Antimony-doped crystals that contain oxygen: distance to the site's neighbours, substitution energy and maximum gap near the Fermi level

For 12 antimony-doped crystals that contain oxygen, the distance to the site's neighbours, substitution energy and maximum gap near the Fermi level below were calculated with PBEsol using VASP 6.6.1.

| crystal | crystal structure | defect | mean distance to neighbours (Å) | substitution energy (eV) | max. gap near the Fermi level (eV) |
|---|---|---|---|---|---|
| SrTiO3 | cubic perovskite | Sb-doped, cell of 35 atoms | 1.966 | 5.997 | 2.3 |
| SiO2 | P6_322 | Sb-doped, cell of 36 atoms | 1.980 | 6.488 | 3.3 |
| LiGaPb2O6 | P-31m | Sb-doped, cell of 30 atoms | 2.000 | -3.342 | 0.5 |
| ZrTiO4 | C2/m | Sb-doped, cell of 36 atoms | 2.010 | 6.119 | 3.0 |
| Si2GeSnO8 | Immm | Sb-doped, cell of 48 atoms | 2.012 | 2.415 | 2.1 |
| Ba2HfPbO6 | Fm-3m | Sb-doped, cell of 40 atoms | 2.040 | -1.218 | 2.2 |
| Cd2SnO4 | Pbam | Sb-doped, cell of 28 atoms | 2.046 | 0.705 | 0.3 |
| ZnSiH2O4 | Pm | Sb-doped, cell of 32 atoms | 2.136 | 5.044 | 1.9 |
| MgZnO2 | Pm | Sb-doped, cell of 24 atoms | 2.250 | 5.343 | 1.5 |
| TiCd2SnO6 | R3 | Sb-doped, cell of 40 atoms | 2.288 | 1.081 | 1.5 |
| Ti2CdSnO6 | R3 | Sb-doped, cell of 40 atoms | 2.377 | 1.367 | 1.3 |
| HfPbO3 | Pbam | Sb-doped, cell of 40 atoms | 2.448 | 1.898 | 2.1 |

Maximum gap near the Fermi level and substitution energy tend to rise together: a larger maximum gap near the Fermi level mostly means a higher substitution energy. The tendency fails for Sb-doped Ba2HfPbO6 compared with Sb-doped MgZnO2: maximum gap near the Fermi level 2.2 eV against 1.5 eV, yet substitution energy -1.218 eV against 5.343 eV, so its substitution energy is lower despite its larger maximum gap near the Fermi level. The maximum gap near the Fermi level ranges from 0.3 eV for Sb-doped Cd2SnO4 to 3.3 eV for Sb-doped SiO2. The 3 crystals that contain cadmium have a mean maximum gap near the Fermi level of 1.0 eV, the others one of 2.1 eV.